**Films with (10-10) faces compared by work function, density of states near the Fermi level and mean nearest-neighbour distance**

Below are PBEsol values of work function, density of states near the Fermi level and mean nearest-neighbour distance for 10 films with (10-10) faces, obtained with VASP.

```
crystal          crystal structure                    film  work function (eV)  DOS within 0.2 eV of the Fermi level (states/eV per atom)  mean nearest-neighbour distance (Å)
Hf3W(10-10)                      –  11 Å, W at the surface                 4.7                                                       1.39                                2.831
PtSn(10-10)              NiAs type                  14.3 Å                 4.4                                                       0.44                                2.702
HfRe2(10-10)              P6_3/mmc                   9.0 Å                 4.1                                                       0.97                                2.660
Os(10-10)                      hcp                   9.4 Å                 5.1                                                       0.97                                2.632
InCuAuSn(10-10)                  –  7 Å, In at the surface                 4.0                                                       0.42                                2.627
NiTe2(10-10)             CdI2 type                  13.3 Å                 4.7                                                       0.54                                2.510
CoSe(10-10)              NiAs type                   6.2 Å                 5.0                                                       1.00                                2.353
Ti4Al2CN(10-10)              P-3m1                   5.2 Å                 4.3                                                       0.81                                2.199
Zr2NbN3(10-10)                   –  8 Å, Nb at the surface                 3.6                                                       0.40                                2.190
ZrTaC2(10-10)                 R-3m                   3.7 Å                 3.2                                                       0.35                                2.126
```

Where the density of states near the Fermi level is higher, the work function is usually larger too. An exception is Hf3W(10-10): its density of states near the Fermi level is higher than that of Os(10-10) (1.39 states/eV per atom against 0.97 states/eV per atom), yet its work function is smaller (4.7 eV against 5.1 eV). Likewise, the higher density of states near the Fermi level of HfRe2(10-10) relative to NiTe2(10-10) (0.97 states/eV per atom vs. 0.54 states/eV per atom) coincides with a smaller work function (4.1 eV vs. 4.7 eV).